Calculations with MACE-MPA-0 in MACE 0.3.16 give the formation energy, density and volume per atom of the 12 crystals that contain aluminium listed below. No calculation enters the mean atomic mass, which is fixed by the formula of each crystal.

```
crystal	structure	mean atomic mass (u)	formation energy (eV/atom)	density (g/cm³)	volume per atom (Å³)
ScAl3O6	Cm	22	-3.1927	3.72	9.901
Al3GaIn2N6	P1	39	-0.8042	5.22	12.320
LaMgAlO4	I4mm	36	-2.5736	4.80	12.560
Al6Co2NiCuRh2	Pmm2	51	-0.7042	6.68	12.600
Al2Co	P2/m	38	-0.3401	4.80	13.013
AlGaIn2N4	P3m1	48	-0.3962	5.87	13.529
YAlOs3Si	P6_3/mmc	119	-0.3421	11.94	16.563
SrAl2Ga2	Imm2	56	-0.3372	4.29	21.748
VAlAs2Br2	I-4m2	65	-0.3337	4.67	22.966
Ba2AlOsSe6	Fm-3m	97	-0.8196	6.18	25.947
AlGa2Sb3	Cm	89	-0.1704	4.94	29.787
Ba10Al10InBi	Pmm2	89	-0.3442	4.52	32.836
```

As a rule, though not without exceptions, a higher mean atomic mass goes with a larger volume per atom in this table. Compare YAlOs3Si with AlGa2Sb3: a higher mean atomic mass for YAlOs3Si (119 u against 89 u) comes with a smaller volume per atom (16.563 Å³ against 29.787 Å³). The largest volume per atom belongs to Ba10Al10InBi (32.836 Å³), the smallest volume per atom to ScAl3O6 (9.901 Å³).